# Calculated minimum direct gaps of crystals of space group C2/m

For 10 crystals of space group C2/m, the table gives minimum direct gaps as calculated with HSEsol in the unnamed plane-wave code. All structures come from an earlier relaxation with PBEsol, a different method. The mean atomic mass needs no calculation of the crystal, since the formula fixes it.

| crystal | mean atomic mass (u) | minimum direct gap (eV) |
|---|---|---|
| Zn2Sn5O7 | 60 | 0.94 |
| Sc4InN5 | 36 | 2.33 |
| Sc4AlN5 | 28 | 2.35 |
| Sc3AlN4 | 27 | 2.39 |
| ScInN2 | 47 | 2.54 |
| Sc3In2N5 | 43 | 2.59 |
| In2Ag3BiO6 | 72 | 3.17 |
| Na2Ag3Cl5 | 55 | 3.23 |
| Ba2LaNbO6 | 60 | 4.67 |
| Ca5Zn2O7 | 32 | 4.87 |

With 4.87 eV, Ca5Zn2O7 has the largest minimum direct gap in the table, while Zn2Sn5O7 has the smallest, 0.94 eV. No clear link between the mean atomic mass and the minimum direct gap can be seen here.